# Band gaps of crystals of space group Cm from calculation

We calculated the band gaps of 12 crystals of space group Cm with r2SCAN, using VASP 6.6.1, and collect the results in the table below. The mean atomic mass is included for reference and is fixed by the formula, independent of the calculations.

```
crystal          band gap (eV)  mean atomic mass (u)
Ni2Pt3Ir5                0.000                 166.4
Nb2AsP                   0.000                  72.9
TaNbW2As8                0.000                 103.4
GaIn4BSb6                0.000                 105.9
TaNb2CoRu8               0.000                 102.9
Al2Ga6In4Sb9As3          0.174                  93.8
TiVO4                    0.548                  27.1
Si9Ge                    0.702                  32.5
Al6SbAs4P                1.560                  51.2
Mg3CdSe4                 2.554                  62.7
ScGaIn2O6                2.587                  44.0
Zr2Si2SO7                3.272                  31.9
```

For the majority of entries, a crystal whose mean atomic mass is higher than that of another has a smaller band gap. This trend is not without exceptions. Mg3CdSe4 has a higher mean atomic mass than TiVO4 (62.7 u against 27.1 u), yet its band gap is larger (2.554 eV against 0.548 eV). Averaged over the 3 crystals that contain oxygen, the band gap is 2.136 eV, against 0.554 eV for the others. Si9Ge and Zr2Si2SO7 have nearly the same mean atomic mass (32.5 u and 31.9 u) but clearly different values of the band gap (0.702 eV and 3.272 eV).